For 9 crystals of space group P3m1, the table gives elastic constant C13 and Debye temperature as calculated with MACE-MPA-0 in MACE.

```
crystal    C13 (GPa)  elastic Debye temperature (K)
Hg6TeSe4S      26.43                          140.7
InCoCu         75.19                          233.6
In2PN          53.81                          278.4
Al3SbAs2       41.94                          312.3
Fe2CoPd       102.73                          313.4
NiPdSi        118.98                          317.5
NbWC          169.63                          331.1
YGaN2          78.00                          355.4
CoNiPd        105.84                          426.5
```

A tendency is clear: where the elastic constant C13 is higher, the Debye temperature is mostly higher too. Compare InCoCu with Al3SbAs2: InCoCu has the higher elastic constant C13, 75.19 GPa against 41.94 GPa, and still its Debye temperature (233.6 K) is lower than that of Al3SbAs2 (312.3 K). Looking at the Debye temperature alone, the range runs from 140.7 K for Hg6TeSe4S to 426.5 K for CoNiPd.